### Poisson's ratio and volume per atom of crystals that contain zirconium

We calculated the Poisson's ratio and volume per atom of 17 crystals that contain zirconium with MACE-MPA-0, using MACE, and the results are collected in the table.

```
crystal      structure  Poisson's ratio  volume per atom (Å³)
ZrNb              Cmmm             0.41                  20.5
ZrW5N6            C2/m             0.38                  11.0
ZrSnC2            P3m1             0.36                  16.2
ZrNb2Re           P2/m             0.36                  18.1
Zr3Ge3N8            R3             0.32                  13.0
ZrMo2N3         Cmc2_1             0.31                  11.0
ZrHfCoP             Pm             0.29                  16.3
BaZrAl4Si4        P2/m             0.29                  20.9
ZrHfNi4Si4        Cmmm             0.29                  13.7
La4ZrHf3O14       R-3m             0.28                  14.4
ZrTiCo4Si4        C2/m             0.28                  13.3
Zr3VN4            Cmmm             0.28                  11.4
Zr2HfVN4          Cmmm             0.28                  11.4
BaZrAl2O6       P2_1/c             0.27                  14.3
Zr4SeC2S         P-6m2             0.25                  16.1
ZrHf3Si4            Pc             0.23                  17.2
Sc7ZrN8          Fm-3m             0.18                  11.6
```

The highest Poisson's ratio in the table belongs to ZrNb, at 0.41, and the lowest to Sc7ZrN8, at 0.18. The Poisson's ratio and the volume per atom do not appear to be connected in any evident way here.